We calculated the volume per atom, band gap and density of 8 crystals that contain chlorine. The method was revPBE+D3(BJ), and the program was Quantum ESPRESSO. The mean atomic mass is not a calculated result. It follows directly from the chemical formula.

```
crystal	structure	mean atomic mass (u)	volume per atom (Å³)	band gap (eV)	density (g/cm³)
CdCl2	P4_2/nmc	61	25.1	2.7	4.04
ZnCl2	P4_2/nmc	45	23.5	3.9	3.21
LiAlCl4	P-4m2	29	19.4	1.9	2.50
Rb3Ca2Cl7	I4/mmm	49	32.6	5.2	2.48
NaCl	rock salt	29	21.7	5.5	2.23
NaLiCl2	P4/mmm	25	19.0	6.0	2.20
LiCl	rock salt	21	15.7	7.0	2.25
K3Ca2Cl7	I4/mmm	37	31.2	5.1	1.98
```

Of all crystals listed, Rb3Ca2Cl7 has the largest volume per atom (32.6 Å³). LiCl has the smallest volume per atom (15.7 Å³). In this table, volume per atom and mean atomic mass mostly rise together. A few crystals may depart from this. Rb3Ca2Cl7 and CdCl2 run against this trend. Rb3Ca2Cl7 has the larger volume per atom (32.6 Å³ against 25.1 Å³). Yet its mean atomic mass is lower, at 49 u against 61 u. The mean volume per atom is 18.0 Å³ for the 3 crystals that contain lithium. It is 26.8 Å³ for all other crystals listed.